The table lists the band gaps of 12 crystals that contain oxygen, calculated with vdW-DF-cx in VASP. The geometries used here were relaxed with PBE in an earlier step. Of the quantities shown, the mean atomic mass is the one set by the formula alone.

\begin{tabular}{lrr}
\hline
crystal & mean atomic mass (u) & band gap (eV) \\
\hline
Sr2ZrNbO6 (P4/mmm) & 45.5 & 0.0 \\
CuO (P4\_2/mmc) & 39.8 & 0.0 \\
Nb2RuWO8 (Cmm2) & 49.9 & 0.1 \\
In2O3 (Pbcn) & 55.5 & 0.8 \\
BaSrAg4O4 (C2) & 72.0 & 1.6 \\
NbNO (P2\_1/c) & 41.0 & 1.6 \\
MgPbO2 (P4/nmm) & 65.9 & 1.9 \\
HfTiO4 (Pc) & 48.4 & 2.8 \\
MgTi2ZnO6 (R3) & 28.1 & 3.2 \\
Li2TaNbO6 (R3) & 38.4 & 3.5 \\
HfO2 (rutile) & 70.2 & 3.8 \\
SiO2 (P4\_12\_12) & 20.0 & 5.5 \\
\hline
\end{tabular}

Sorting by the band gap leaves the mean atomic mass without a clear pattern.